Computed surface energy and mean nearest-neighbour distance of films with (110) faces

The table lists 7 films with (110) faces with their surface energy and mean nearest-neighbour distance, calculated with EAM in LAMMPS 22 Jul 2025.

```
crystal       crystal structure    film  surface energy (J/m²)  mean nearest-neighbour distance (Å)
CoPt(110)                P4/mmm  11.3 Å                    2.6                                2.588
WMo2(110)                I4/mmm   8.9 Å                    2.3                                2.703
ZrTiCu2(110)             P4/mmm   8.9 Å                    1.9                                2.690
Zr2CuPt(110)             P4/mmm   9.4 Å                    1.8                                2.800
FeNi(110)                P4/mmm  10.7 Å                    1.7                                2.499
NiPd(110)                P4/mmm   5.6 Å                    1.6                                2.583
ZrAg5(110)               P4/mmm   4.1 Å                    1.2                                2.837
```

Among these crystals, FeNi(110) has the smallest mean nearest-neighbour distance, 2.499 Å, while that of ZrAg5(110) is largest, 2.837 Å. The mean nearest-neighbour distance and the surface energy vary here without a clear connection.